Table of mean nearest-neighbour distance, density and formation energy for crystals of space group C2

For 10 crystals of space group C2, the mean nearest-neighbour distance, density and formation energy were calculated with PET-MAD-S 1.6 using UPET 0.3.1, and the results are collected below. The column for the mean atomic mass is taken from the formula rather than from the calculations.

| crystal | mean nearest-neighbour distance (Å) | mean atomic mass (u) | density (g/cm³) | formation energy (eV/atom) |
|---|---|---|---|---|
| Ta4As3P | 2.570 | 122.4 | 12.03 | -0.72 |
| SiC3 | 1.667 | 16.0 | 3.47 | 1.00 |
| Ag6TeSI2 | 2.672 | 106.1 | 6.75 | -0.20 |
| CdCu2SnSe2S2 | 2.382 | 72.5 | 5.27 | -0.50 |
| Au4N3F3 | 2.031 | 88.7 | 10.05 | 0.33 |
| Ta4RuOs3 | 2.698 | 174.4 | 18.13 | -0.28 |
| Si5Ge7 | 2.388 | 54.1 | 4.15 | 0.00 |
| ZrTiSi3Ge | 2.615 | 49.3 | 5.19 | -0.47 |
| ZnIn4CdSe8 | 2.549 | 90.6 | 5.31 | -0.74 |
| Al2AsP | 2.401 | 40.0 | 3.06 | -0.67 |

- A higher mean atomic mass tends to come with a higher density in this table.
- Ag6TeSI2 does not fit this tendency. Its mean atomic mass is higher than that of Au4N3F3 (106.1 u against 88.7 u), yet its density is lower (6.75 g/cm³ against 10.05 g/cm³).
- The atoms in Ag6TeSI2 are spread over more space than those in Au4N3F3, with 26.08 Å³ per atom against 14.66 Å³. That is why Ag6TeSI2 ends up less dense despite its heavier atoms, since density is mean atomic mass over volume per atom.

Calculations of this kind do not show whether all of these crystals can actually be made, and some of them exist only on paper.